## Calculated maximum gap near the Fermi level, distance to the site's neighbours and change in volume per atom of antimony-doped crystals that contain oxygen

Listed below are the maximum gap near the Fermi level, distance to the site's neighbours and change in volume per atom of 18 antimony-doped crystals that contain oxygen. All values were calculated at the r2SCAN level, with VASP used throughout.

```
crystal     crystal structure                      defect  max. gap near the Fermi level (eV)  mean distance to neighbours (Å)  change in volume (%)
CaBi2O4                  Imma  Sb-doped, cell of 28 atoms                               2.046                             2.20                -0.479
Ba2HfPbO6               Fm-3m  Sb-doped, cell of 40 atoms                               2.464                             2.03                -0.047
LaCuTeO                P4/nmm  Sb-doped, cell of 32 atoms                               1.314                             2.57                 0.127
Ba2ZrTiO6               Fm-3m  Sb-doped, cell of 40 atoms                               1.764                             2.12                 0.244
Zr3SiO8                  Cmmm  Sb-doped, cell of 24 atoms                               1.357                             2.12                 0.277
TiCd2SnO6                  R3  Sb-doped, cell of 40 atoms                               1.889                             2.30                 1.147
MgCd3O4                  Amm2  Sb-doped, cell of 32 atoms                               1.068                             2.11                 1.277
SrTiO3       cubic perovskite  Sb-doped, cell of 35 atoms                               2.717                             1.96                 1.476
Sr3Sn2O7                 Cmcm  Sb-doped, cell of 24 atoms                               2.258                             2.05                 1.740
Hf3SiO8                  Immm  Sb-doped, cell of 48 atoms                               2.037                             2.09                 2.857
KAlSiO4                  P6_3  Sb-doped, cell of 42 atoms                               2.318                             1.94                 2.868
ZrHfGe2O8                 I-4  Sb-doped, cell of 24 atoms                               2.453                             2.00                 3.797
Mg3ZnGe2O8               R-3m  Sb-doped, cell of 28 atoms                               1.396                             1.99                 4.035
In2Si2O7                Fd-3m  Sb-doped, cell of 44 atoms                               2.230                             1.97                 4.166
Cr2CoO4                spinel  Sb-doped, cell of 28 atoms                               0.914                             2.12                 4.516
GeO2                 P4_2/mnm  Sb-doped, cell of 24 atoms                               1.534                             2.02                 5.847
Zn4GeSnO8               F-43m  Sb-doped, cell of 28 atoms                               0.784                             2.24                 6.658
Si3SnO8                  Cmmm  Sb-doped, cell of 24 atoms                               2.049                             2.07                 9.398
```

The largest distance to the site's neighbours in the table is found for Sb-doped LaCuTeO (2.57 Å), and the smallest for Sb-doped KAlSiO4 (1.94 Å). Where the distance to the site's neighbours is larger, the maximum gap near the Fermi level is mostly smaller.

A departure from this tendency is seen for Sb-doped TiCd2SnO6 and Sb-doped MgCd3O4. Although the distance to the site's neighbours of Sb-doped TiCd2SnO6 (2.30 Å) is larger than that of Sb-doped MgCd3O4 (2.11 Å), its maximum gap near the Fermi level is larger, at 1.889 eV against 1.068 eV. A pair with closely matching distances to the site's neighbours is formed by Sb-doped ZrHfGe2O8 (2.00 Å) and Sb-doped GeO2 (2.02 Å). Their maximum gaps near the Fermi level are nevertheless clearly apart, at 2.453 eV and 1.534 eV.